**Surface energy, band gap, mean nearest-neighbour distance and electron affinity for films with (110) faces that contain oxygen**

I ran PBEsol calculations in the unnamed plane-wave code for 8 films with (110) faces that contain oxygen, and the table gives the resulting surface energy, band gap, mean nearest-neighbour distance and electron affinity.

```
crystal        crystal structure    film  surface energy (J/m²)  band gap (eV)  mean nearest-neighbour distance (Å)  electron affinity (eV)
MgO(110)               rock salt  11.9 Å                   2.33           2.15                                2.052                     2.5
TaCrO4(110)               I4_1md   4.6 Å                   1.26           0.78                                1.865                     5.0
Mn2As2O7(110)               C2/m  15.7 Å                   0.43           0.42                                1.768                     4.7
ZrO2(110)                 P2_1/c   3.6 Å                   1.10           3.78                                1.979                     2.7
K2O(110)            antifluorite   4.5 Å                   0.29           1.01                                2.535                     1.3
HfO2(110)                 Pca2_1   3.6 Å                   1.24           4.19                                1.972                     2.2
LaTaO4(110)               Cmc2_1  11.4 Å                   0.89           3.95                                1.985                     1.8
TiO2(110)               I4_1/amd   4.0 Å                   1.59           1.89                                1.822                     4.1
```

The largest electron affinity in the table belongs to TaCrO4(110) (5.0 eV), and the smallest to K2O(110) (1.3 eV). Crystals with a larger mean nearest-neighbour distance tend to have a smaller electron affinity, although the trend is not strict. Compare MgO(110) with HfO2(110). The mean nearest-neighbour distance is 2.052 Å for MgO(110) and 1.972 Å for HfO2(110), so it is larger for MgO(110), yet the electron affinity of MgO(110), 2.5 eV, is larger than the 2.2 eV of HfO2(110).